# Calculated median optical transition energy and refractive index at 193 nm of crystals that contain arsenic

We calculated the median optical transition energy and refractive index at 193 nm of 6 crystals that contain arsenic with r2SCAN (shifted to the G0W0@r2SCAN gap). The calculations were run in VASP. The results are in the table. The mean atomic mass is not a calculated result. It follows from the formula.

| crystal | structure | median optical transition energy (eV) | refractive index at 193 nm | mean atomic mass (u) |
|---|---|---|---|---|
| Mg2AsP7 | P1 | 5.327 | 2.56 | 34.0 |
| MgAs2P2 | P2_1/c | 4.873 | 2.19 | 47.2 |
| MgSiAs2 | I-42d | 4.930 | 1.78 | 50.6 |
| MgAs3P | Pc | 4.582 | 1.86 | 56.0 |
| MgAs4 | P2_1/c | 4.345 | 1.64 | 64.8 |
| AlGa4In3As8 | Pm | 4.508 | 1.65 | 78.1 |

Crystals with a higher mean atomic mass mostly have a lower median optical transition energy. This is a trend, not a strict rule. The trend does not hold for MgSiAs2 and MgAs2P2. MgSiAs2 has a mean atomic mass of 50.6 u and MgAs2P2 one of 47.2 u. Still, the median optical transition energy of MgSiAs2 is higher: 4.930 eV against 4.873 eV. The highest median optical transition energy belongs to Mg2AsP7, with 5.327 eV. The lowest median optical transition energy belongs to MgAs4, with 4.345 eV.